The following table covers 12 crystals that contain hafnium and gives their Poisson's ratio and elastic constant C44 as calculated with MACE-MPA-0 in MACE.

| crystal | Poisson's ratio | C44 (GPa) |
|---|---|---|
| BaHfS2 (R3m) | 0.433 | 9 |
| Hf2ZnCdO6 (R3) | 0.386 | 20 |
| HfGeN2O (I4mm) | 0.365 | 27 |
| ZrHfTiGeO8 (I-4) | 0.425 | 38 |
| HfV2Co2 (I4/mmm) | 0.385 | 46 |
| HfTiWC2 (R3m) | 0.317 | 63 |
| HfPtGe (half-Heusler) | 0.355 | 73 |
| HfWN2 (P-6) | 0.404 | 85 |
| HfNb2CN2 (I4mm) | 0.306 | 92 |
| HfTi5N6 (P-6m2) | 0.232 | 132 |
| Hf4CN3 (Pm-3m) | 0.257 | 153 |
| Zr2HfSiO8 (R-3m) | 0.356 | 180 |

- BaHfS2 has the highest Poisson's ratio in the table, at 0.433, and HfTi5N6 the lowest, at 0.232.
- Crystals with a higher Poisson's ratio mostly have a lower elastic constant C44.
- Compare HfWN2 and HfGeN2O. The Poisson's ratio of HfWN2 is higher, 0.404 against 0.365, yet its elastic constant C44 of 85 GPa is higher than the 27 GPa of HfGeN2O.
- Splitting the table, the 3 crystals that contain carbon give a mean Poisson's ratio of 0.293, the remaining ones 0.371.
- The Poisson's ratio hardly separates HfPtGe (0.355) from Zr2HfSiO8 (0.356), while the elastic constant C44 does: 73 GPa against 180 GPa.